Crystals that contain chromium: mean nearest-neighbour distance, net spin moment per atom and formation energy

Values of mean nearest-neighbour distance, net spin moment per atom and formation energy for 10 crystals that contain chromium are given below. They were computed with Quantum ESPRESSO using PBE.

| crystal | mean nearest-neighbour distance (Å) | net moment per atom (μB) | formation energy (eV/atom) |
|---|---|---|---|
| CrSb (NiAs type) | 2.748 | 1.4 | 0.1047 |
| Cr4GaCuS8 (F-43m) | 2.334 | 0.8 | -0.7151 |
| CrFeNi2P2 (P-62m) | 2.256 | 0.6 | -0.4794 |
| Ba2MnCrO6 (P4/mmm) | 2.128 | 0.5 | -2.2100 |
| CrWN2 (Imm2) | 2.071 | 0.4 | -0.3692 |
| CsCrP2Te7 (C2) | 2.674 | 0.3 | -0.1265 |
| Sc2CrFeO6 (R3) | 1.985 | 0.2 | -2.5593 |
| Ti2Nb3CrN6 (Cm) | 2.113 | 0.2 | -1.1476 |
| NbCrMo2N4 (P2/m) | 2.129 | 0.1 | -0.5665 |
| YCrO3 (R-3c) | 2.024 | 0.0 | -2.7654 |

The data show a general tendency for formation energy to increase as mean nearest-neighbour distance increases. Cr4GaCuS8 departs from the tendency relative to CrWN2: mean nearest-neighbour distance 2.334 Å against 2.071 Å, formation energy -0.7151 eV/atom against -0.3692 eV/atom. Its formation energy is thus lower although its mean nearest-neighbour distance is larger.